This table gives calculated values of the basal-plane lattice thermal conductivity at 300 K and mean nearest-neighbour distance for 8 crystals that contain nitrogen. All calculations were carried out with PBEsol in Quantum ESPRESSO.

```
crystal  structure  basal-plane lattice thermal conductivity at 300 K (W/(m K))  mean nearest-neighbour distance (Å)
AlGa2N3      I-4m2                                                          133                                 1.92
Al3BN4      P6_3mc                                                           92                                 1.70
SrBe2N2     I4/mcm                                                           18                                 1.86
BaBe2N2     I4/mcm                                                           16                                 1.90
Al2InN3      P-3m1                                                           15                                 2.10
Ga3AlN4       R-3m                                                           10                                 2.08
AlIn2N3      P-3m1                                                            7                                 2.20
AlIn3N4       R-3m                                                            6                                 2.23
```

- AlGa2N3 has the highest basal-plane lattice thermal conductivity at 300 K in the table, at 133 W/(m K), whereas the lowest basal-plane lattice thermal conductivity at 300 K belongs to AlIn3N4, at 6 W/(m K).
- As the mean nearest-neighbour distance becomes larger, the basal-plane lattice thermal conductivity at 300 K mostly becomes lower, with some exceptions.
- The trend does not hold everywhere. Compare AlGa2N3 and SrBe2N2, with a mean nearest-neighbour distance of 1.92 Å and 1.86 Å respectively. Although AlGa2N3 has the larger mean nearest-neighbour distance, its basal-plane lattice thermal conductivity at 300 K of 133 W/(m K) is higher than the 18 W/(m K) found for SrBe2N2.